Below are 7 point defects in crystals that contain antimony. For each, the maximum atomic spin moment and density of states near the Fermi level were calculated. The calculations used PBE in GPAW.

| crystal | crystal structure | defect | max. spin moment of an atom (μB) | DOS within 0.4 eV of the Fermi level (states/eV per atom) |
|---|---|---|---|---|
| MnNiSb | half-Heusler | Au-doped, cell of 24 atoms | 3.699 | 0.29 |
| MnPtSb | half-Heusler | Pt vacancy, cell of 23 atoms | 3.831 | 0.35 |
| Cu2Sb | P4/nmm | Fe-doped, cell of 24 atoms | 2.104 | 0.38 |
| Mn2CoCuSb2 | R3m | Mn vacancy (4-fold site), cell of 23 atoms | 3.570 | 0.43 |
| FeNiSb2S2 | Pm | Fe vacancy, cell of 23 atoms | 0.008 | 0.52 |
| CrSb2 | I4/mcm | Ge-doped, cell of 24 atoms | 2.041 | 0.69 |
| Co2Cu2SbAs | P4mm | As vacancy, cell of 23 atoms | 0.000 | 0.75 |

In most pairs of crystals, the one with the higher density of states near the Fermi level has the smaller maximum atomic spin moment. The Pt vacancy in MnPtSb and Au-doped MnNiSb break the tendency. With 0.35 states/eV per atom, the density of states near the Fermi level of the Pt vacancy in MnPtSb is higher than the 0.29 states/eV per atom of Au-doped MnNiSb. Its maximum atomic spin moment, 3.831 μB, is larger than the 3.699 μB of Au-doped MnNiSb. The maximum atomic spin moment ranges from 0.000 μB for the As vacancy in Co2Cu2SbAs to 3.831 μB for the Pt vacancy in MnPtSb. 3 crystals in the table contain manganese. Their mean maximum atomic spin moment is 3.700 μB. The others average 1.038 μB.